## Table of vanadium-doped crystals with substitution energy and maximum gap near the Fermi level

The table below lists the substitution energy and maximum gap near the Fermi level of 6 vanadium-doped crystals, all calculated with PBE+D3(BJ) in VASP.

```
crystal    crystal structure                     defect  substitution energy (eV)  max. gap near the Fermi level (eV)
Mo2TeSe3                P3m1  V-doped, cell of 24 atoms                       0.1                                0.38
Mo2SeS3                  R3m  V-doped, cell of 24 atoms                      -0.1                                0.50
WMoS4                  P-3m1  V-doped, cell of 48 atoms                       0.1                                0.56
WMoSe3S                 P3m1  V-doped, cell of 24 atoms                       0.0                                0.57
W2Mo2SeS7                 Cm  V-doped, cell of 24 atoms                      -0.2                                0.59
W2Se3S                  P3m1  V-doped, cell of 24 atoms                      -0.3                                0.63
```

As a rough rule, crystals with a larger maximum gap near the Fermi level here tend to have a lower substitution energy, though not in every case. For V-doped WMoS4 and V-doped Mo2SeS3, the maximum gap near the Fermi level is 0.56 eV and 0.50 eV, and the substitution energy is 0.1 eV and -0.1 eV. Here the crystal with the larger maximum gap near the Fermi level has the higher substitution energy, against the tendency. All defects here are neutral. Their energies refer to atoms exchanged with the pure elements.